**Net spin moment per atom, mean nearest-neighbour distance and formation energy of crystals of three elements**

With the unnamed code, the net spin moment per atom, mean nearest-neighbour distance and formation energy were computed at the LDA level for 10 crystals of three elements, which are collected in the following table.

| crystal | structure | net moment per atom (μB) | mean nearest-neighbour distance (Å) | formation energy (eV/atom) |
|---|---|---|---|---|
| TiVO3 | R3c | 0.241 | 1.9487 | −2.962 |
| SrCoO2 | P3_121 | 0.743 | 1.9780 | −1.940 |
| MnMoN2 | P6_3/mmc | 0.526 | 2.0519 | −0.714 |
| Fe2CuSe4 | spinel | 0.151 | 2.3070 | −0.316 |
| FeNiS2 | Fd-3m | 0.563 | 2.3150 | −0.334 |
| V4Co7Ge6 | Im-3m | 0.288 | 2.3798 | −0.295 |
| Fe2Co3Ni3 | P-4m2 | 1.418 | 2.4204 | −0.028 |
| MnZn3S4 | Pm-3m | 0.537 | 2.4780 | −0.566 |
| TiFe3Ge8 | C222 | 0.179 | 2.4796 | −0.175 |
| CoNiPt4 | P4/mmm | 0.612 | 2.5711 | −0.063 |

For most crystals in the table, a higher formation energy is accompanied by a larger mean nearest-neighbour distance. One deviation is found for Fe2CuSe4 and MnZn3S4. The formation energy is −0.316 eV/atom for Fe2CuSe4 and −0.566 eV/atom for MnZn3S4, while the mean nearest-neighbour distance is 2.3070 Å and 2.4780 Å, so the mean nearest-neighbour distance of Fe2CuSe4 is smaller despite its higher formation energy. Averaged over the 4 crystals that contain iron, the formation energy is −0.213 eV/atom. For the other crystals the average is −1.090 eV/atom. Of all entries, Fe2Co3Ni3 has the highest formation energy, at −0.028 eV/atom, and TiVO3 the lowest, at −2.962 eV/atom.